Computed values of density and mean nearest-neighbour distance across crystals of three elements

Calculations with PBEsol in GPAW were carried out for 17 crystals of three elements. The table gives the resulting density and mean nearest-neighbour distance. Mean atomic masses are included for reference. They follow from the formula and are not outputs of the calculations.

```
crystal,structure,mean atomic mass (u),density (g/cm³),mean nearest-neighbour distance (Å)
SrPdPt4,P-6m2,162.4,14.780,2.749
ZrHfIn2,P2_1/m,124.8,9.371,2.835
In3AuPd4,P-6m2,120.9,11.086,2.779
ZrHf5N6,P-6m2,89.0,12.842,2.256
NbSeBr,F-43m,83.9,6.118,2.605
Hf4Nb3C7,C2/m,76.9,10.942,2.251
LuCu2Si2,I4/mmm,71.6,7.994,2.455
Zr2TaC3,Immm,66.6,9.193,2.269
ZnHgF3,R-3c,64.6,8.091,2.152
CoBiO3,P4mm,63.2,9.346,1.958
TaSiC2,P-4m2,58.3,7.893,1.964
Al6WMo,C2/m,55.2,6.137,2.693
AlInS3,R-3,47.6,4.074,2.424
Mg4Ta2O9,P-3c1,40.2,6.178,1.970
Si8Ge5C3,Pm,39.0,3.789,2.114
KBrO3,R3m,33.4,3.314,1.926
Al3GaF12,Im-3m,23.7,3.157,1.813
```

Of the crystals in the table, ZrHfIn2 has the largest mean nearest-neighbour distance at 2.835 Å, and Al3GaF12 the smallest at 1.813 Å. A higher mean atomic mass mostly goes together with a larger mean nearest-neighbour distance in this table. The tendency does not hold for Hf4Nb3C7 and Al6WMo: with 76.9 u the mean atomic mass of Hf4Nb3C7 is higher than the 55.2 u of Al6WMo, while the mean nearest-neighbour distance of Hf4Nb3C7, 2.251 Å, is smaller than that of Al6WMo, 2.693 Å.